# Calculated volume per atom and formation energy of crystals of space group R-3m

Using UPET at the PET-OMAD-S level, the volume per atom and formation energy were obtained for 8 crystals of space group R-3m. They are listed below.

```
crystal  volume per atom (Å³)  formation energy (eV/atom)
LiMoC2                 10.141                       0.557
SiGe                   21.226                       0.010
In2SbP                 23.822                      -0.013
TaAgN2                 12.195                      -0.407
MgZnTe2                24.294                      -0.468
LiPt2S3                18.410                      -0.628
K4PBr                  39.522                      -0.722
ZrNbN2                 11.107                      -1.580
```

At 39.522 Å³, the volume per atom of K4PBr is the largest in the table. That of LiMoC2, 10.141 Å³, is the smallest. Across this table, the formation energy gives no clear guide to the volume per atom.